With PBEsol in VASP, the surface energy and mean nearest-neighbour distance were calculated for 10 films with (100) faces. The table collects the results.

```
crystal          crystal structure    film  surface energy (J/m²)  mean nearest-neighbour distance (Å)
AgAuTe(100)                   Cmcm   8.8 Å                    0.1                                 2.67
Ba2PbAs2(100)               Cmc2_1   4.5 Å                    0.4                                 2.96
Ni2SiGe(100)                  P2_1  13.8 Å                    0.8                                 2.34
TaWO4(100)                    Cmmm   3.5 Å                    1.4                                 1.95
Al2Cu(100)                  I4/mcm   6.0 Å                    1.5                                 2.49
NdRh2Si2(100)               I4/mmm   4.1 Å                    2.0                                 2.45
VRh2Sn(100)                 I4/mmm   6.0 Å                    2.1                                 2.64
Fe3Ni2(100)                   C2/m  11.3 Å                    2.5                                 2.36
ZrTiPt2Si2(100)             Pmn2_1   7.7 Å                    2.5                                 2.48
IrRe3(100)                  I4/mmm   5.8 Å                    4.1                                 2.65
```

At the top end of the surface energy range stands IrRe3(100) with 4.1 J/m². The bottom end is AgAuTe(100) with 0.1 J/m². No clear connection between surface energy and mean nearest-neighbour distance can be seen in these data.